The table lists the calculated effective hole mass, effective electron mass and minimum optical phonon frequency of 14 crystals that contain arsenic. All values were obtained with r2SCAN in GPAW.

```
crystal	structure	hole mass (mₑ)	electron mass (mₑ)	min. optical phonon at Γ (cm⁻¹)
Ga3InAs4	Amm2	0.09	0.036	47.9
ZnInAsSe	R3m	0.13	0.063	48.7
CdSiAs2	I-42d	0.16	0.076	51.1
Ga3AlAs4	P3m1	0.18	0.084	51.8
Al3SbAsP	P3m1	0.27	0.339	59.4
GaAlAs2	R3m	0.18	0.089	70.8
ZnGeAs2	I-42d	0.10	0.043	75.5
Al4As3P	P-43m	0.29	0.304	109.1
GaBAs2	P-4m2	0.17	0.247	119.5
Al2AsP	P-4m2	0.31	0.297	130.8
BAs	wurtzite	0.28	0.306	138.8
B4SbAsP2	Pmm2	0.25	0.301	142.5
NaLi2As	Heusler	0.32	0.301	152.6
ScNiAs	half-Heusler	0.27	1.014	210.9
```

The minimum optical phonon frequencies and effective electron masses in the table are broadly correlated: crystals with a higher minimum optical phonon frequency mostly show a larger effective electron mass. One deviation from the trend is found when Al2AsP is compared with Al3SbAsP: with a higher minimum optical phonon frequency (130.8 cm⁻¹ against 59.4 cm⁻¹), Al2AsP nevertheless has an effective electron mass that is smaller (0.297 mₑ against 0.339 mₑ). A further exception is found for ZnGeAs2 and Ga3AlAs4: ZnGeAs2 has the higher minimum optical phonon frequency of the two (75.5 cm⁻¹ against 51.8 cm⁻¹), yet its effective electron mass (0.043 mₑ) is smaller than that of Ga3AlAs4 (0.084 mₑ). The minimum optical phonon frequency is highest for ScNiAs (210.9 cm⁻¹) and lowest for Ga3InAs4 (47.9 cm⁻¹).